The table lists the volume per atom, estimated Vickers hardness and minimum optical phonon frequency of 12 crystals that contain gallium, which we calculate with PBE in CP2K. The column of mean atomic masses needs no calculation, since the formula fixes it.

| crystal | volume per atom (Å³) | mean atomic mass (u) | estimated Vickers hardness (GPa) | min. optical phonon at Γ (cm⁻¹) |
|---|---|---|---|---|
| AlGaIn2Sb4 (Cm) | 33.44 | 101.7 | 3.35 | 35 |
| GaAlSb2 (P3m1) | 30.34 | 85.1 | 4.24 | 68 |
| AlGaSbAs (Pmm2) | 26.98 | 73.3 | 5.11 | 65 |
| Al2GaSbP2 (P3m1) | 23.94 | 51.2 | 5.77 | 60 |
| GaAlAs2 (P3m1) | 23.85 | 61.6 | 5.94 | 35 |
| Al3Ga2InP6 (P31m) | 21.77 | 43.4 | 6.82 | 97 |
| GaAlP2 (P3m1) | 20.99 | 39.7 | 7.31 | 126 |
| GaIn2AsN2 (Imm2) | 18.36 | 67.0 | 6.80 | 80 |
| GaInN2 (P3m1) | 14.09 | 53.1 | 10.34 | 108 |
| AlGaInN3 (Imm2) | 12.78 | 42.3 | 12.67 | 132 |
| GaAlN2 (P3m1) | 11.26 | 31.2 | 17.00 | 198 |
| GaAlN2 (P-4m2) | 11.23 | 31.2 | 16.59 | 244 |

We see estimated Vickers hardness and volume per atom move in opposite directions in most rows: a crystal with a higher estimated Vickers hardness usually has a smaller volume per atom. The tendency does not hold for Al3Ga2InP6 and GaIn2AsN2. Although Al3Ga2InP6 has the higher estimated Vickers hardness of the two, 6.82 GPa against 6.80 GPa, its volume per atom of 21.77 Å³ is larger than the 18.36 Å³ of GaIn2AsN2. For the remaining crystals the mean estimated Vickers hardness is 5.51 GPa, while for the 5 that contain nitrogen it is 12.68 GPa.